Computed values of Young's modulus and Debye temperature for crystals of space group C2/c

The Young's modulus and Debye temperature of 6 crystals of space group C2/c were obtained from EAM calculations run in LAMMPS 22 Jul 2025, and the results are tabulated here.

```
crystal  Young's modulus (GPa)  elastic Debye temperature (K)
AlCuAg2                 105.42                         293.37
TaW2Mo                  319.06                         358.48
AgAuPt                  113.08                         204.27
Fe2Pd                   122.28                         312.12
Ni2Pd                   133.56                         321.90
NiPd3                   140.80                         298.13
```

- The highest Young's modulus in the table, 319.06 GPa, was found for TaW2Mo. The lowest, 105.42 GPa, was found for AlCuAg2.
- Crystals with a higher Debye temperature mostly had a higher Young's modulus as well.
- The tendency did not hold for AlCuAg2 and AgAuPt. AlCuAg2 had a Debye temperature of 293.37 K and a Young's modulus of 105.42 GPa, while AgAuPt had 204.27 K and 113.08 GPa, so the higher Debye temperature came with the lower Young's modulus.